# Worked example: band gaps of crystals that contain strontium

Using FLEUR MaX-R8.1 at the PBE level, we computed the band gaps of 8 crystals that contain strontium. The table collects these results. The structures used here were not relaxed with the same method: they had been relaxed with PBEsol beforehand. No calculation is behind the mean atomic mass. The formula of each crystal determines it.

```
crystal     structure  mean atomic mass (u)  band gap (eV)
SrHfI2          P-3m1                 130.0          0.000
SrFePt           Imma                 112.8          0.000
SrHfSb2Se2       P4mm                 111.3          0.000
BaSrHfPbO6       Pmmm                  70.7          1.781
Sr3Hf2O7       I4/mmm                  61.0          3.750
SrZr2PbO6       Fm-3m                  57.3          3.047
SrMgMoPbO6        I-4                  51.1          2.103
Sr3MgO4         Pm-3m                  43.9          2.115
```

Split the table into the 5 crystals that contain oxygen and the rest. The mean band gap is 2.559 eV in the first group and 0.000 eV in the second. Crystals with a higher mean atomic mass mostly have a smaller band gap, although this is a tendency rather than a strict rule. Compare Sr3Hf2O7 with SrMgMoPbO6. Although Sr3Hf2O7 has the higher mean atomic mass of the two (61.0 u against 51.1 u), its band gap of 3.750 eV is larger than the 2.103 eV of SrMgMoPbO6.